The following table holds calculated values. It gives the band gap, density and lattice parameter a for 6 crystals of space group P4/nmm that contain antimony. The calculations used r2SCAN in VASP. The formula of each crystal gives its mean atomic mass. No calculation is involved in that value.

| crystal | band gap (eV) | density (g/cm³) | mean atomic mass (u) | a (Å) |
|---|---|---|---|---|
| NaMgSb | 1.5 | 3.42 | 56 | 4.6388 |
| KMgSb | 1.7 | 3.21 | 62 | 4.8201 |
| RbMgSb | 1.5 | 3.75 | 77 | 4.8918 |
| CsMgSb | 1.2 | 4.20 | 93 | 4.9449 |
| LaPd2Sb2 | 0.0 | 8.61 | 119 | 4.6959 |
| InAuSb | 0.0 | 9.56 | 145 | 4.7428 |

Crystals with a higher density mostly have a smaller band gap.